The table that follows gives calculated values of band gap, minimum optical phonon frequency, effective hole mass and refractive index for 7 crystals that contain tellurium. All calculations were run in the unnamed code with r2SCAN.

```
crystal,structure,band gap (eV),min. optical phonon at Γ (cm⁻¹),hole mass (mₑ),long-wavelength refractive index
Mg2PbTe2Se,Cm,1.50,13.9,0.8,2.51
ZnTe,P6_3mc,1.79,27.0,0.2,2.79
AlAgTe2,I-42d,1.69,31.8,0.3,2.75
Cs2TeCl6,Fm-3m,2.89,46.5,2.3,1.77
In2CdTe4,I-4,1.35,46.7,0.3,2.86
La4TeSO4,Cmmm,2.79,47.8,0.7,2.38
TeSO6,R-3,1.96,256.5,2.3,2.28
```

Where the effective hole mass is larger, the refractive index is usually lower. Counter to this trend, the effective hole mass of Mg2PbTe2Se (0.8 mₑ) is larger than that of La4TeSO4 (0.7 mₑ), and yet the refractive index of Mg2PbTe2Se (2.51) is higher than that of La4TeSO4 (2.38).